Table of density and band gap for crystals that contain lead

The table lists the density and band gap of 10 crystals that contain lead, calculated with optB88-vdW in VASP 6.6.1.

```
crystal,structure,density (g/cm³),band gap (eV)
CdPbF4,P4/mmm,7.211,2.93
PbTe,rock salt,7.906,0.84
Pb3Te2Se,P-3m1,7.943,0.70
Pb2TeSe,R-3m,7.984,0.63
PbSe,rock salt,7.972,0.44
CdPbH4,P4/mmm,7.043,0.00
SnPbC2,P-4m2,8.190,0.00
Ti3Pb,P6_3/mmc,7.875,0.00
PbB2C2,I4/mcm,6.764,0.00
MoPb2,P6_222,12.491,0.00
```

For the crystals listed, the density shows no clear dependence on the band gap.